# Table of formation energy, density of states near the Fermi level and Fermi velocity across crystals that contain copper

For 18 crystals that contain copper we calculated the formation energy, density of states near the Fermi level and Fermi velocity with r2SCAN+SOC, using the unnamed plane-wave code. The results are collected in the table below. Note for newcomers: the mean atomic mass column comes from the chemical formula, not from the calculations.

```
crystal,formation energy (eV/atom),mean atomic mass (u),DOS within 0.2 eV of the Fermi level (states/eV per atom),mean Fermi velocity (×10⁵ m/s)
TiTaCu2 (Heusler),0.0904,89.0,1.1,2.04
TiTaCu2 (P-6m2),0.2304,89.0,1.0,2.71
La2CuAg (P4/mmm),-0.1911,112.3,0.9,4.22
HfTaCu2 (P-6m2),0.3090,121.6,0.8,2.93
LaCu2 (P6/mmm),-0.2020,88.7,0.6,5.64
InCuTe2 (R-3m),-0.1706,108.4,0.6,5.80
In2CuIr (P4/mmm),0.0050,121.4,0.5,4.35
InCu2N (R-3m),0.5134,64.0,0.5,5.74
TaAlCu2 (P4/mmm),-0.1243,83.8,0.4,6.37
TiCuRuW (P4mm),-0.1023,99.1,0.4,3.87
Cu3Pd (Cu3Au type),-0.1018,74.3,0.4,6.72
Ga2CuIr (P4/mmm),-0.1901,98.8,0.3,4.66
MgCuSn (half-Heusler),-0.1888,68.9,0.3,9.98
CuSbTe2 (R-3m),0.0091,110.1,0.3,7.70
CuAuSn2 (P-3m1),-0.0865,124.5,0.3,11.64
CuAg (Pmmn),0.1421,85.7,0.3,10.33
ZnCu (CsCl type),-0.1017,64.5,0.2,14.01
CuSbSe2 (R-3m),-0.1120,85.8,0.2,5.36
```

Of the crystals listed, ZnCu has the highest Fermi velocity (14.01 ×10⁵ m/s) and TiTaCu2 (Heusler) has the lowest Fermi velocity (2.04 ×10⁵ m/s). The table shows an inverse tendency between density of states near the Fermi level and Fermi velocity. A higher density of states near the Fermi level mostly comes with a lower Fermi velocity. Cu3Pd and CuSbSe2 go against this tendency. The density of states near the Fermi level of Cu3Pd (0.4 states/eV per atom) is higher than that of CuSbSe2 (0.2 states/eV per atom), yet its Fermi velocity (6.72 ×10⁵ m/s) is higher than the Fermi velocity of CuSbSe2 (5.36 ×10⁵ m/s).